# Lattice parameter c, volume per atom and formation energy of crystals of space group P6_322 that contain nitrogen: calculated values

For 6 crystals of space group P6_322 that contain nitrogen, the lattice parameter c, volume per atom and formation energy were calculated with MACE-MPA-0, using MACE 0.3.16, and are listed below.

```
crystal   c (Å)  volume per atom (Å³)  formation energy (eV/atom)
Co3N     4.2163                 9.419                        0.04
Ni3N     4.2960                 9.586                        0.00
V3N      4.5594                11.711                       −0.68
Mg3N     5.0390                15.606                       −0.28
Zr3C2N   5.5453                12.732                       −1.09
Zr3CN2   5.5489                12.503                       −1.42
```

The lattice parameter c and the formation energy tend to move in opposite directions: where the lattice parameter c is larger, the formation energy is mostly lower. Compared with V3N, Mg3N has a larger lattice parameter c (5.0390 Å against 4.5594 Å) but a formation energy that is higher (−0.28 eV/atom against −0.68 eV/atom). This pair runs against the tendency. The lattice parameter c ranges from 4.2163 Å for Co3N to 5.5489 Å for Zr3CN2.